For 6 films with (10-10) faces, the mean nearest-neighbour distance and density of states near the Fermi level were calculated with rev-vdW-DF2. The program used was CP2K 2026.2. The table below shows the results.

```json
[
  {"crystal": "NbW2(10-10)", "crystal structure": "CdI2 type", "film": "3.9 Å", "mean nearest-neighbour distance (Å)": 2.4978, "DOS within 0.2 eV of the Fermi level (states/eV per atom)": 1.1},
  {"crystal": "PdTe(10-10)", "crystal structure": "NiAs type", "film": "7.2 Å", "mean nearest-neighbour distance (Å)": 2.7806, "DOS within 0.2 eV of the Fermi level (states/eV per atom)": 0.6},
  {"crystal": "Zr2NbN3(10-10)", "crystal structure": "–", "film": "8 Å, Nb at the surface", "mean nearest-neighbour distance (Å)": 2.2159, "DOS within 0.2 eV of the Fermi level (states/eV per atom)": 0.4},
  {"crystal": "Zr2HfN3(10-10)", "crystal structure": "–", "film": "8 Å, Hf at the surface", "mean nearest-neighbour distance (Å)": 2.2317, "DOS within 0.2 eV of the Fermi level (states/eV per atom)": 0.4},
  {"crystal": "ZrN(10-10)", "crystal structure": "–", "film": "8 Å, Zr at the surface", "mean nearest-neighbour distance (Å)": 2.2456, "DOS within 0.2 eV of the Fermi level (states/eV per atom)": 0.4},
  {"crystal": "Zr2TaN3(10-10)", "crystal structure": "–", "film": "8 Å, Ta at the surface", "mean nearest-neighbour distance (Å)": 2.2024, "DOS within 0.2 eV of the Fermi level (states/eV per atom)": 0.3}
]
```

In general, the mean nearest-neighbour distance is larger where the density of states near the Fermi level is higher, although there are exceptions. NbW2(10-10) and PdTe(10-10) do not follow this tendency. NbW2(10-10) has the higher density of states near the Fermi level (1.1 states/eV per atom against 0.6 states/eV per atom), but its mean nearest-neighbour distance is smaller (2.4978 Å against 2.7806 Å). The largest mean nearest-neighbour distance in the table belongs to PdTe(10-10) (2.7806 Å), and the smallest to Zr2TaN3(10-10) (2.2024 Å).